### Tabulated degree of spin polarisation near the Fermi level, density of states near the Fermi level and net spin moment per atom for crystals that contain niobium

The following table gives the calculated degree of spin polarisation near the Fermi level, density of states near the Fermi level and net spin moment per atom of 8 crystals that contain niobium. The calculations were carried out with LDA in SIESTA. All calculations were performed on structures that had been relaxed with PBE beforehand.

| crystal | structure | degree of spin polarisation (%) | DOS within 0.2 eV of the Fermi level (states/eV per atom) | net moment per atom (μB) |
|---|---|---|---|---|
| NbVO4 | Cmmm | 84 | 0.62 | 0.307 |
| NbRuPb2O6 | P4/mmm | 22 | 0.37 | 0.090 |
| Ti2Nb2Co5Ni | P4/mmm | 3 | 1.37 | 0.250 |
| NbRuO4 | Cmmm | 37 | 0.67 | 0.126 |
| TiNb3Co4 | P4/mmm | 6 | 1.65 | 0.102 |
| Nb2CrN3 | Immm | 40 | 0.58 | 0.424 |
| NbVSe4 | Cmmm | 38 | 0.86 | 0.202 |
| NbCrS2O2 | Cmmm | 44 | 0.42 | 0.454 |

In general, a larger net spin moment per atom is accompanied by a higher degree of spin polarisation near the Fermi level, although the relation is not strict. Comparison of Ti2Nb2Co5Ni with NbRuPb2O6 shows a departure from this pattern. The net spin moment per atom of Ti2Nb2Co5Ni is larger (0.250 μB compared with 0.090 μB), whereas its degree of spin polarisation near the Fermi level is lower (3 % compared with 22 %).